**Calculation of surface energy and work function for films with (11-20) faces that contain nitrogen**

The surface energy and work function of 6 films with (11-20) faces that contain nitrogen were obtained from PBEsol calculations performed with Quantum ESPRESSO and are collected in the table.

```
crystal         crystal structure   film  surface energy (J/m²)  work function (eV)
ZrHf2CN(11-20)                R3m  6.5 Å                   2.79                3.38
TaMoCN(11-20)               P-6m2  7.3 Å                   2.93                3.99
Ti4CN3(11-20)                R-3m  4.5 Å                   3.38                3.61
NbN(11-20)                WC type  4.4 Å                   3.24                3.88
AlWN2(11-20)                 P3m1  8.9 Å                   1.49                3.70
GaInN2(11-20)                R-3m  9.4 Å                   1.53                4.68
```

No clear relation between the work function and the surface energy is apparent in this table. Averaged over the 3 crystals that contain carbon, the surface energy is 3.03 J/m². For the remaining crystals, the average is 2.09 J/m².